### Crystals that contain niobium and their calculated net spin moment per atom and volume per atom

What you see in the table are the net spin moment per atom and volume per atom of 9 crystals that contain niobium, calculated with PBE using VASP. The mean atomic mass is not a calculated result. It follows directly from the formula.

| crystal | structure | net moment per atom (μB) | volume per atom (Å³) | mean atomic mass (u) |
|---|---|---|---|---|
| Nb2VMn8Al | P3m1 | 0.08 | 12.59 | 58.6 |
| Nb6Fe7 | R-3m | 0.64 | 14.01 | 73.0 |
| NbVSi4 | P2 | 0.00 | 13.86 | 42.7 |
| Nb2Cr4Ge5 | Ibam | 0.00 | 14.44 | 68.8 |
| Sc2NbCo5B2 | P4/mbm | 0.00 | 11.81 | 49.9 |
| NbCoAs | Pnma | 0.00 | 14.19 | 75.6 |
| Nb7Co6B2C6 | P6/m | 0.04 | 11.37 | 52.3 |
| TaNb5Co10C4 | P4/m | 0.36 | 11.57 | 64.1 |
| NbVO4 | Imm2 | 0.33 | 18.08 | 34.6 |

The net spin moment per atom and the volume per atom seem unrelated for these crystals, at least in any way the table makes clear.

Calculations like these do not tell us whether all of these crystals can be made, and some exist only on paper.